### Calculated refractive index at 589 nm and formation energy of crystals that contain molybdenum

Values of refractive index at 589 nm and formation energy for 13 crystals that contain molybdenum are given below. They were calculated with VASP 6.6.1 at the PBEsol level. Unlike the other columns, the mean atomic mass follows directly from the formula.

```
crystal          structure  refractive index at 589 nm  formation energy (eV/atom)  mean atomic mass (u)
W2Mo4Si3                C2                         4.8                       0.369                    93
Ga2Mo3              P4/mbm                         4.0                       0.035                    85
Mo2Si                P-31m                         4.7                       0.283                    73
MoPbO3    cubic perovskite                         0.9                      -1.655                    70
Mo3P2               P4/mbm                         2.6                      -0.364                    70
Al2Mo3              P4/mbm                         4.1                       0.045                    68
BaMoO3    cubic perovskite                         0.2                      -2.559                    56
MoSi2               P6_222                         5.0                      -0.576                    51
SrMoO3              I4/mcm                         0.1                      -2.538                    46
ZrWMoO8                 Cm                         2.3                      -2.469                    45
ZrMo2O8               C2/m                         2.4                      -2.427                    37
Nb2MoO8               Cmm2                         3.0                      -2.480                    37
CaMoO3              I4/mcm                         0.3                      -2.474                    37
```

A higher refractive index at 589 nm tends to go with a higher formation energy. This is a tendency, not a strict rule. Compare Nb2MoO8 with MoPbO3. The refractive index at 589 nm is 3.0 for Nb2MoO8 and 0.9 for MoPbO3. The formation energy is -2.480 eV/atom for Nb2MoO8 and -1.655 eV/atom for MoPbO3, so Nb2MoO8 has the lower formation energy despite its higher refractive index at 589 nm. MoSi2 is another exception. It has the higher refractive index at 589 nm (5.0 against 4.1 for Al2Mo3), but its formation energy is lower: -0.576 eV/atom against 0.045 eV/atom.